# Calculated Poisson's ratio, elastic constant C13, shear modulus and density of crystals of space group P-3m1

The table below lists the Poisson's ratio, elastic constant C13, shear modulus and density of 6 crystals of space group P-3m1. All values were calculated with LDA in GPAW.

| crystal | Poisson's ratio | C13 (GPa) | shear modulus (GPa) | density (g/cm³) |
|---|---|---|---|---|
| HfTaC2 | 0.2446 | 130.1 | 173.4 | 13.33 |
| Be2CuAs2 | 0.3335 | 73.8 | 38.3 | 5.60 |
| CdPb2Se3 | 0.3256 | 52.2 | 25.8 | 8.34 |
| BaMg2Sb2 | 0.2344 | 25.2 | 27.6 | 4.67 |
| MgH2O2 | 0.2159 | 23.2 | 51.2 | 2.62 |
| Sc2Se3 | 0.3467 | 14.7 | 12.5 | 4.75 |

The two ends of the density column are HfTaC2, whose value of 13.33 g/cm³ is the highest, and MgH2O2, whose value of 2.62 g/cm³ is the lowest. In this table, a higher elastic constant C13 mostly goes along with a higher density. One exception is Be2CuAs2 compared with CdPb2Se3: its elastic constant C13 is higher, 73.8 GPa against 52.2 GPa, but its density of 5.60 g/cm³ is lower than the 8.34 g/cm³ of CdPb2Se3.